## Crystals that contain germanium: effective electron mass and minimum direct gap

We take 12 crystals that contain germanium and compare their effective electron mass and minimum direct gap, calculated with revPBE using SIESTA 5.4.2. Structure relaxation was done first, with PBEsol, and the values here build on those structures.

<table>
<tr><th>crystal</th><th>electron mass (mₑ)</th><th>minimum direct gap (eV)</th></tr>
<tr><td>ZrSi4GeN8 (F-43m)</td><td>0.308</td><td>3.26</td></tr>
<tr><td>Sc2SiGeO7 (Cm)</td><td>2.442</td><td>4.62</td></tr>
<tr><td>HfSi4GeN8 (F-43m)</td><td>0.312</td><td>3.31</td></tr>
<tr><td>ZnGeN2 (Pna2_1)</td><td>0.184</td><td>1.99</td></tr>
<tr><td>In2SiGeO7 (Cm)</td><td>0.303</td><td>2.56</td></tr>
<tr><td>Ge3Sn3N8 (R-3m)</td><td>0.131</td><td>0.58</td></tr>
<tr><td>NaYGe2O6 (P4/mmm)</td><td>0.211</td><td>1.86</td></tr>
<tr><td>Si5GeN8 (Pm)</td><td>0.523</td><td>4.28</td></tr>
<tr><td>Si3Ge3N8 (R-3m)</td><td>0.365</td><td>2.85</td></tr>
<tr><td>Y2SiGeO7 (Cm)</td><td>0.498</td><td>4.74</td></tr>
<tr><td>Si6GeC7 (R3m)</td><td>0.429</td><td>2.91</td></tr>
<tr><td>Si2GeSn3N8 (Pm)</td><td>0.257</td><td>1.29</td></tr>
</table>

- Looking at minimum direct gap, the range runs from 0.58 eV for Ge3Sn3N8 up to 4.74 eV for Y2SiGeO7.
- As the effective electron mass goes up, the minimum direct gap mostly goes up with it.
- Si3Ge3N8 breaks this: its effective electron mass is larger than that of ZrSi4GeN8, 0.365 mₑ against 0.308 mₑ, yet its minimum direct gap is smaller, 2.85 eV against 3.26 eV.
- A further case that does not fit is Si6GeC7 against HfSi4GeN8. Here Si6GeC7 has the larger effective electron mass, 0.429 mₑ to 0.312 mₑ, but its minimum direct gap is smaller, 2.91 eV to 3.31 eV.

Whether all of these crystals can be made is not something these calculations show. Some exist only on paper so far.